**Point defects in crystals that contain phosphorus: calculated defect formation energy, outward shift of the neighbours and maximum shift of a host atom**

What follows is a table of 12 point defects in crystals that contain phosphorus with their defect formation energy, outward shift of the neighbours and maximum shift of a host atom, each value calculated with SevenNet-0 in SevenNet 0.13.0.

| crystal | crystal structure | defect | defect formation energy (eV) | mean outward shift of neighbours (Å) | max. shift of a host atom (Å) |
|---|---|---|---|---|---|
| Al3GaP4 | Cm | Al vacancy (site 1 of 3), cell of 31 atoms | 3.42 | −0.26 | 0.28 |
| GaInSbP | Pmm2 | P-on-Sb antisite, −1.6% biaxial strain in the (001) plane, cell of 32 atoms | −0.33 | −0.21 | 0.24 |
| GaB5PN5 | P3m1 | N vacancy (site 1 of 5), cell of 47 atoms | 2.39 | −0.50 | 2.13 |
| Al2AsP | R3m | Al-on-P antisite, +1% biaxial strain in the (0001) plane, cell of 64 atoms | 2.72 | 0.18 | 0.20 |
| In4SbAs2P | R3m | P vacancy, cell of 31 atoms | 1.20 | −0.41 | 1.53 |
| Nb2AsP | Imm2 | P-on-As antisite, +2% biaxial strain in the (001) plane, cell of 36 atoms | −0.60 | −0.08 | 0.09 |
| CaMgHf2P4 | P4/mmm | Ca vacancy, cell of 31 atoms | 3.02 | −0.22 | 0.25 |
| Al2InP3 | P3m1 | In-on-P antisite (next to 3 Al and 1 In), cell of 24 atoms | 2.55 | 0.20 | 0.24 |
| Ga2In2As3P | R3m | Ga-on-In antisite (next to 3 As and 1 P), cell of 32 atoms | −0.34 | −0.13 | 0.14 |
| Ga4As3P | P-43m | As vacancy, cell of 31 atoms | 2.53 | −0.38 | 0.39 |
| Sr2AgAuP2 | P-6m2 | Ag vacancy, cell of 23 atoms | 0.39 | −0.04 | 0.16 |
| Al5SbAs3P | R3m | Sb-on-Al antisite (site 5 of 5), cell of 70 atoms | 1.73 | 0.24 | 0.25 |

- No crystal in the table has a maximum shift of a host atom above that of the N vacancy in GaB5PN5, which is 2.13 Å, or below that of the P-on-As antisite in Nb2AsP, which is 0.09 Å.
- The outward shift of the neighbours and the maximum shift of a host atom broadly run against each other here, so that a larger outward shift of the neighbours usually comes with a smaller maximum shift of a host atom.
- An example that does not follow the pattern is the Sb-on-Al antisite in Al5SbAs3P, whose outward shift of the neighbours of 0.24 Å exceeds the −0.13 Å of the Ga-on-In antisite in Ga2In2As3P, while the maximum shift of a host atom of the Sb-on-Al antisite in Al5SbAs3P (0.25 Å) is larger than that of the Ga-on-In antisite in Ga2In2As3P (0.14 Å).

All defects here are neutral, with energies given for atoms exchanged with the pure elements.